We calculated the density and mean nearest-neighbour distance of 10 crystals that contain oxygen with MACE-MPA-0, using MACE 0.3.16, and the results are given below. The mean atomic mass came from the formula, not from the calculations.

| crystal | density (g/cm³) | mean atomic mass (u) | mean nearest-neighbour distance (Å) |
|---|---|---|---|
| TaFePb2O6 (Fm-3m) | 9.3 | 74.7 | 2.18 |
| Lu4Al3GaO12 (R3) | 7.7 | 52.1 | 2.00 |
| GaCd2AgO4 (P2/m) | 7.4 | 58.3 | 2.16 |
| Ba2CdOsO6 (Fm-3m) | 7.4 | 67.3 | 2.19 |
| DyNbO4 (P2/c) | 7.0 | 53.2 | 1.99 |
| ReWMoO9 (P3m1) | 6.0 | 50.8 | 1.87 |
| Ca2TaInO6 (P4/mmm) | 5.7 | 47.2 | 2.14 |
| Ba3In2Te3O3 (Imm2) | 5.3 | 97.5 | 2.56 |
| MnAl3O6 (R3) | 4.2 | 23.2 | 1.89 |
| MgH2SeO5 (C2/c) | 3.0 | 20.6 | 1.49 |

On the whole, the mean atomic mass rose with the mean nearest-neighbour distance, though not in every case. Ca2TaInO6 and DyNbO4 went against this. Ca2TaInO6 had the larger mean nearest-neighbour distance, 2.14 Å against 1.99 Å, but its mean atomic mass, 47.2 u, was lower than the 53.2 u of DyNbO4.